Values of formation energy, Young's modulus and elastic constant C11 for 11 crystals of three elements are given below. They were computed with GPAW using PBEsol+D3.

```
crystal,formation energy (eV/atom),Young's modulus (GPa),C11 (GPa)
CsZnCl3 (cubic perovskite),-1.6410,60.61,69.8
Mg3ZnSe4 (P-43m),-1.0641,45.91,69.2
Al3AsP2 (P3m1),-0.5185,110.33,150.7
CsNa2Sb (Heusler),-0.4127,27.56,41.1
CsNa2Bi (Heusler),-0.3875,26.25,36.5
Ga3AsP2 (P3m1),-0.3554,119.43,156.2
CsNa2As (Heusler),-0.3282,11.67,41.8
GeSeS (P3m1),-0.2624,55.98,131.4
Al3Sb2As (P3m1),-0.1809,80.34,107.5
In2BiAs (P-4m2),-0.0329,46.22,74.9
SiGeC6 (P-4m2),0.6303,575.74,626.6
```

The data show a general tendency for elastic constant C11 to increase as Young's modulus increases. CsZnCl3 departs from the tendency relative to GeSeS: Young's modulus 60.61 GPa against 55.98 GPa, elastic constant C11 69.8 GPa against 131.4 GPa. Its elastic constant C11 is thus lower although its Young's modulus is higher. Of all entries, SiGeC6 has the highest Young's modulus, at 575.74 GPa, and CsNa2As the lowest, at 11.67 GPa.